We calculated the degree of spin polarisation near the Fermi level, mean nearest-neighbour distance, net spin moment per atom and formation energy of 8 crystals of space group Pmmm with PBE in VASP 6.6.1. The results are collected in the table below. This type of calculation does not establish that all of these crystals can be made, and some of them have never existed outside calculations.

```
crystal    degree of spin polarisation (%)  mean nearest-neighbour distance (Å)  net moment per atom (μB)  formation energy (eV/atom)
CaFeSO                                71.2                               2.2229                     0.789                     -1.3150
SrCoSO                                76.5                               2.2513                     0.541                     -1.1865
Fe2CoAu                               51.8                               2.4803                     1.760                      0.0850
MnFeNi5Pt                             41.3                               2.5129                     1.229                     -0.1513
Fe2CoPt                               69.7                               2.5427                     1.907                     -0.0869
CoRu7                                  5.6                               2.6168                     0.136                      0.1296
MnNiPdPt                               8.6                               2.6750                     1.213                     -0.2443
MnPd2Ru                                3.6                               2.7079                     0.901                      0.0614
```

The largest mean nearest-neighbour distance in the table belongs to MnPd2Ru (2.7079 Å), and the smallest to CaFeSO (2.2229 Å). When the crystals are compared by mean nearest-neighbour distance, those with a larger mean nearest-neighbour distance mostly have a lower degree of spin polarisation near the Fermi level. The tendency does not hold for SrCoSO and CaFeSO. For SrCoSO, the mean nearest-neighbour distance is 2.2513 Å and the degree of spin polarisation near the Fermi level is 76.5 %. For CaFeSO, they are 2.2229 Å and 71.2 %. So SrCoSO has the larger mean nearest-neighbour distance but the higher degree of spin polarisation near the Fermi level.